### Density, basal-plane phonon-limited electron mobility at 300 K and basal-plane phonon-limited hole mobility at 300 K of crystals of space group R-3m that contain sulfur

We calculated the density, basal-plane phonon-limited electron mobility at 300 K and basal-plane phonon-limited hole mobility at 300 K of 6 crystals of space group R-3m that contain sulfur with r2SCAN, using VASP, and collected the results in the table. The mobility also draws on other calculations: HSE06 bands from VASP, and GGA electron–phonon couplings from Quantum ESPRESSO.

| crystal | density (g/cm³) | basal-plane phonon-limited electron mobility at 300 K (cm²/(V s)) | basal-plane phonon-limited hole mobility at 300 K (cm²/(V s)) |
|---|---|---|---|
| Pb2SeS | 7.78 | 617 | 614.06 |
| Sr2TeS | 4.29 | 56 | 45.50 |
| Mg2TeS | 3.98 | 168 | 99.54 |
| Ca2TeS | 3.60 | 75 | 78.77 |
| Ca2SeS | 3.21 | 71 | 43.87 |
| NaScS2 | 2.73 | 42 | 45.88 |

Among these crystals, NaScS2 has the lowest density (2.73 g/cm³) and Pb2SeS the highest (7.78 g/cm³). There is a clear tendency in the table. Crystals whose basal-plane phonon-limited electron mobility at 300 K is higher usually have a density that is higher. An exception is Ca2TeS: its basal-plane phonon-limited electron mobility at 300 K is higher than that of Sr2TeS (75 cm²/(V s) against 56 cm²/(V s)), yet its density is lower (3.60 g/cm³ against 4.29 g/cm³). Not every group series is steady: Mg2TeS 3.98 g/cm³, Ca2TeS 3.60 g/cm³, Sr2TeS 4.29 g/cm³. Here the density neither rises nor falls all the way.